For 9 crystals of space group P3m1 that contain antimony, we calculated the lattice parameter a and density with AM05 in VASP, and the results are collected below. No calculation is needed for the mean atomic mass, which is fixed by the chemical formula.

```
crystal       a (Å)  density (g/cm³)  mean atomic mass (u)
Al2GaSb2As    4.242              4.5                    74
In2SbAs       4.462              5.6                   107
Ga2In4Sb3As3  4.377              5.5                    99
CdHgSbCl      4.738              5.7                   118
Al2InSb2As    4.336              4.6                    81
AgSbSe2       4.693              5.5                    97
Al2BSb2As     4.013              4.5                    64
AlGaInSb3     4.441              5.1                    96
Al2GaB3Sb6    3.983              5.3                    74
```

On the whole, crystals with a larger lattice parameter a also have a higher mean atomic mass, though the trend is not strict. Comparing AgSbSe2 and In2SbAs shows an exception. The lattice parameter a is larger for AgSbSe2 (4.693 Å) than for In2SbAs (4.462 Å). The mean atomic mass, however, is lower for AgSbSe2 (97 u) than for In2SbAs (107 u).

In this set, Al2GaB3Sb6 has the smallest lattice parameter a, at 3.983 Å, and CdHgSbCl the largest lattice parameter a, at 4.738 Å. Averaged over the 5 entries that contain aluminium, the lattice parameter a comes to 4.203 Å, against 4.567 Å for the remaining crystals.